**Band gap, mean nearest-neighbour distance and density in a set of crystals of two elements**

The band gap, mean nearest-neighbour distance and density shown below were not measured but calculated, with rev-vdW-DF2 in Quantum ESPRESSO, for 9 crystals of two elements. The mean atomic mass in the table is not a result of the calculations. It follows directly from the chemical formula.

```json
[
  {"crystal": "PI3", "structure": "P6_3", "mean atomic mass (u)": 102.9, "band gap (eV)": 1.8, "mean nearest-neighbour distance (Å)": 2.52, "density (g/cm³)": 4.44},
  {"crystal": "Tl2O", "structure": "R-3m", "mean atomic mass (u)": 141.6, "band gap (eV)": 0.5, "mean nearest-neighbour distance (Å)": 2.55, "density (g/cm³)": 10.08},
  {"crystal": "TaSe2", "structure": "P6_3/mmc", "mean atomic mass (u)": 113.0, "band gap (eV)": 0.0, "mean nearest-neighbour distance (Å)": 2.60, "density (g/cm³)": 8.42},
  {"crystal": "LiBr", "structure": "I4/mmm", "mean atomic mass (u)": 43.4, "band gap (eV)": 4.5, "mean nearest-neighbour distance (Å)": 2.62, "density (g/cm³)": 2.96},
  {"crystal": "HgSe", "structure": "zinc blende", "mean atomic mass (u)": 139.8, "band gap (eV)": 0.0, "mean nearest-neighbour distance (Å)": 2.69, "density (g/cm³)": 7.72},
  {"crystal": "Ta3Sb", "structure": "Pm-3n", "mean atomic mass (u)": 166.2, "band gap (eV)": 0.0, "mean nearest-neighbour distance (Å)": 2.71, "density (g/cm³)": 15.09},
  {"crystal": "Sn6S", "structure": "P-31c", "mean atomic mass (u)": 106.3, "band gap (eV)": 0.0, "mean nearest-neighbour distance (Å)": 2.86, "density (g/cm³)": 6.66},
  {"crystal": "Bi2Te3", "structure": "R-3m", "mean atomic mass (u)": 160.2, "band gap (eV)": 0.3, "mean nearest-neighbour distance (Å)": 3.12, "density (g/cm³)": 7.67},
  {"crystal": "TlI", "structure": "zinc blende", "mean atomic mass (u)": 165.6, "band gap (eV)": 2.4, "mean nearest-neighbour distance (Å)": 3.39, "density (g/cm³)": 4.61}
]
```

The band gap and the density generally move in opposite directions here: where the band gap is larger, the density is usually lower. An exception can be found in Tl2O and Sn6S. With 0.5 eV, Tl2O has a larger band gap than Sn6S with 0.0 eV, yet its density (10.08 g/cm³) is higher than the density of Sn6S (6.66 g/cm³).